**Computed formation energy and lattice parameter a across crystals of space group P3m1 that contain sulfur**

Here you will find 14 crystals of space group P3m1 that contain sulfur together with their formation energy and lattice parameter a. Every value comes from a PBE+D3(BJ) calculation run in VASP 6.6.1.

| crystal | formation energy (eV/atom) | a (Å) |
|---|---|---|
| HfTiS4 | -1.5211 | 3.495 |
| Ti3Se5S | -1.1697 | 3.459 |
| Ti2WMoS8 | -1.1055 | 3.217 |
| ZrSnS4 | -1.0921 | 3.652 |
| NbVW2S8 | -1.0003 | 3.187 |
| TiMo2Se3S3 | -0.9282 | 3.264 |
| ZrW3Se7S | -0.6965 | 3.344 |
| VSnS4 | -0.6470 | 3.471 |
| Mo4Te3Se2S3 | -0.5989 | 3.305 |
| TaReSe3S | -0.5258 | 3.357 |
| Ga3In5Te2Se2S4 | -0.4656 | 3.932 |
| ReSeS | -0.2411 | 3.150 |
| ReSnTeS3 | -0.2031 | 3.307 |
| Sn4Se7S | -0.1863 | 3.810 |

The lattice parameter a spans from 3.150 Å for ReSeS up to 3.932 Å for Ga3In5Te2Se2S4. If you compare lattice parameter a with formation energy row by row, no consistent trend shows up. For HfTiS4 and VSnS4 the lattice parameter a is almost the same (3.495 Å versus 3.471 Å), yet the formation energy of HfTiS4 is -1.5211 eV/atom and that of VSnS4 is -0.6470 eV/atom.